**Computed values of maximum shift of a host atom and outward shift of the neighbours for nitrogen vacancies in crystals that contain nitrogen**

For 11 nitrogen vacancies in crystals that contain nitrogen, the maximum shift of a host atom and outward shift of the neighbours were calculated with PBE in VASP 6.6.1, and the results are collected in the following table.

| crystal | crystal structure | defect | max. shift of a host atom (Å) | mean outward shift of neighbours (Å) |
|---|---|---|---|---|
| Si2GeSn3N8 | Pm | N vacancy (site 7 of 8), cell of 27 atoms | 0.817 | 0.82 |
| Mg3ZnN | Pm-3m | N vacancy, cell of 39 atoms | 0.083 | 0.05 |
| Si5GeN8 | R-3m | N vacancy (next to 4 Si), cell of 27 atoms | 0.054 | 0.03 |
| TaMo7N8 | P3m1 | N vacancy (site 4 of 4), cell of 31 atoms | 0.109 | 0.03 |
| AlN | zinc blende | N vacancy, cell of 31 atoms | 0.013 | 0.01 |
| MgSnN2 | P-6m2 | N vacancy (next to 2 Mg and 3 Sn), cell of 31 atoms | 0.084 | 0.00 |
| TaNbN2 | Pm | N vacancy (next to 5 Ta), cell of 23 atoms | 0.092 | −0.01 |
| Ga3InN4 | Pm | N vacancy (site 3 of 4), cell of 31 atoms | 0.376 | −0.01 |
| TaWN2 | Imm2 | N vacancy, cell of 31 atoms | 0.104 | −0.02 |
| ZnSnN2 | P-6m2 | N vacancy (next to 3 Sn and 2 Zn), cell of 31 atoms | 0.097 | −0.03 |
| Si5Ge7N16 | P1 | N vacancy (site 16 of 16), cell of 27 atoms | 0.216 | −0.08 |

- Within this set of crystals, the maximum shift of a host atom shows no evident dependence on the outward shift of the neighbours.
- The mean maximum shift of a host atom is 0.362 Å among the 3 crystals that contain germanium and 0.120 Å among the remaining ones.
- The maximum shift of a host atom ranges from 0.013 Å for the N vacancy in AlN to 0.817 Å for the N vacancy in Si2GeSn3N8.